## Films that contain hafnium: density of states near the Fermi level, mean nearest-neighbour distance and surface energy

The table below holds 6 films that contain hafnium. Its columns give the density of states near the Fermi level, mean nearest-neighbour distance and surface energy. The values come from calculations with r2SCAN+SOC in the unnamed plane-wave code.

<table>
<tr><th>crystal</th><th>crystal structure</th><th>film</th><th>DOS within 0.2 eV of the Fermi level (states/eV per atom)</th><th>mean nearest-neighbour distance (Å)</th><th>surface energy (J/m²)</th></tr>
<tr><td>HfC(001)</td><td>rock salt</td><td>11.6 Å</td><td>0.1</td><td>2.274</td><td>1.88</td></tr>
<tr><td>ZrHfC2(110)</td><td>P4/mmm</td><td>7.0 Å</td><td>0.2</td><td>2.273</td><td>1.82</td></tr>
<tr><td>Hf2TiCN2(001)</td><td>I4/mmm</td><td>13.7 Å</td><td>0.3</td><td>2.182</td><td>1.16</td></tr>
<tr><td>HfTa2C3(001)</td><td>I4/mmm</td><td>20.2 Å</td><td>0.3</td><td>2.201</td><td>1.75</td></tr>
<tr><td>HfTi4N4(001)</td><td>I4/m</td><td>6.3 Å</td><td>0.4</td><td>2.057</td><td>1.58</td></tr>
<tr><td>Hf2In5(100)</td><td>P4/mbm</td><td>10.2 Å</td><td>0.7</td><td>2.964</td><td>1.24</td></tr>
</table>

Look at the surface energy and the density of states near the Fermi level side by side. Where the surface energy is higher, the density of states near the Fermi level is mostly lower. An exception appears with HfTi4N4(001) and Hf2TiCN2(001). Of the two, HfTi4N4(001) has the higher surface energy: 1.58 J/m² versus 1.16 J/m². Its density of states near the Fermi level, however, is higher: 0.4 states/eV per atom versus 0.3 states/eV per atom. Of all crystals in the table, Hf2In5(100) has the highest density of states near the Fermi level, at 0.7 states/eV per atom. The lowest density of states near the Fermi level belongs to HfC(001), at 0.1 states/eV per atom.